Crystals of space group R3 that contain chlorine, with effective electron mass and lattice parameter a

Given below are effective electron mass and lattice parameter a of 7 crystals of space group R3 that contain chlorine, as calculated with PBEsol using VASP 6.6.1. Calculations of this kind do not show whether all of these crystals can be made. Some exist only on paper.

| crystal | electron mass (mₑ) | a (Å) |
|---|---|---|
| MnIn2CdCl6 | 1.5 | 6.68 |
| MnCdAu2Cl6 | 0.4 | 6.62 |
| MnCdAg2Cl6 | 0.3 | 6.60 |
| Ag3SCl | 0.2 | 6.52 |
| MnCdCu2Cl6 | 0.6 | 6.43 |
| Hg2Ge2N3Cl3 | 0.1 | 5.64 |
| Zn2Ge2N3Cl3 | 0.2 | 5.43 |

A tendency is seen: as the lattice parameter a rises, the effective electron mass mostly rises with it. The trend is not followed by MnCdAg2Cl6 and MnCdCu2Cl6. The lattice parameter a of MnCdAg2Cl6 is larger (6.60 Å, against 6.43 Å for MnCdCu2Cl6), while the effective electron mass of MnCdAg2Cl6, at 0.3 mₑ, is smaller than the 0.6 mₑ of MnCdCu2Cl6. At 6.68 Å, the lattice parameter a of MnIn2CdCl6 is the largest in the table. The smallest is that of Zn2Ge2N3Cl3, at 5.43 Å. The lattice parameter a increases at each step down the group: MnCdCu2Cl6 6.43 Å, MnCdAg2Cl6 6.60 Å, MnCdAu2Cl6 6.62 Å.